For 14 crystals that contain tin, the formation energy, density of states near the Fermi level and density given in the table were obtained from PBEsol calculations performed with GPAW.

| crystal | structure | formation energy (eV/atom) | DOS within 0.2 eV of the Fermi level (states/eV per atom) | density (g/cm³) |
|---|---|---|---|---|
| V3Ge4Sn | P-43m | 0.7979 | 1.1 | 4.94 |
| MgSnH3 | Cmcm | 0.2441 | 0.2 | 4.03 |
| GeSnPb2 | Pmm2 | 0.2196 | 0.3 | 7.31 |
| Ge5Sn | I-4m2 | 0.0304 | 0.0 | 5.38 |
| Ru3SnC | Pm-3m | 0.0157 | 0.3 | 10.88 |
| AuSn8Sb | C222 | -0.0206 | 0.5 | 7.94 |
| MgSnPb | Fmmm | -0.0427 | 0.5 | 7.54 |
| Cu6SiSn | Pmm2 | -0.0508 | 0.2 | 8.55 |
| In2AgAuSn6 | C2 | -0.0714 | 0.4 | 8.39 |
| CuAuSn2 | Pmma | -0.1239 | 0.4 | 10.06 |
| Ni2CuSn | Ama2 | -0.1625 | 0.6 | 9.70 |
| Zn3Pt3Sn2 | P-6m2 | -0.2836 | 0.3 | 12.83 |
| Cd2SnTeSe2 | Immm | -0.3839 | 0.2 | 6.96 |
| Pd4GeSn | P-6m2 | -0.4702 | 0.5 | 10.97 |

The formation energy tends to decrease as the density increases, so that crystals whose density is higher mostly show a lower formation energy. This trend does not hold for every pair, however. Of Ru3SnC and Cd2SnTeSe2, Ru3SnC has the higher density (10.88 g/cm³ against 6.96 g/cm³), yet its formation energy (0.0157 eV/atom) is higher than that of Cd2SnTeSe2 (-0.3839 eV/atom). The highest density in the table is found for Zn3Pt3Sn2, at 12.83 g/cm³, and the lowest for MgSnH3, at 4.03 g/cm³.